Calculated density and mean nearest-neighbour distance of crystals of space group P3m1

Here we look at 18 crystals of space group P3m1. Their density and mean nearest-neighbour distance, given in the table, come from calculations with r2SCAN carried out in GPAW.

| crystal | density (g/cm³) | mean nearest-neighbour distance (Å) |
|---|---|---|
| W4MoAs4C | 12.72 | 2.4610 |
| CoRuMo2 | 10.34 | 2.6170 |
| Hf3Nb3C4 | 10.02 | 2.2038 |
| HfTi4NbN6 | 7.50 | 2.1455 |
| Zr5TaC4 | 7.40 | 2.2468 |
| VMoP2 | 6.21 | 2.4103 |
| HfSi2C3 | 6.13 | 1.9326 |
| LuAl3N4 | 5.45 | 1.9230 |
| SiSn5 | 5.31 | 2.7163 |
| AlGaInSb3 | 5.16 | 2.6832 |
| Al3In3PN5 | 5.05 | 2.0042 |
| Si5Ge11 | 4.44 | 2.4176 |
| Zn2PBr | 4.19 | 2.3584 |
| MgCdSeS | 4.00 | 2.5047 |
| Al6SbAs5 | 3.80 | 2.4735 |
| Mg2Zn2SeS3 | 3.37 | 2.3952 |
| KYMgH6 | 2.74 | 2.0208 |
| Mg2SeS | 2.71 | 2.4836 |

The mean nearest-neighbour distance is largest for SiSn5, at 2.7163 Å, and smallest for LuAl3N4, at 1.9230 Å. The mean nearest-neighbour distance does not follow the density in any obvious way here. Although the density of KYMgH6 (2.74 g/cm³) is close to that of Mg2SeS (2.71 g/cm³), the two crystals differ clearly in mean nearest-neighbour distance, with 2.0208 Å and 2.4836 Å.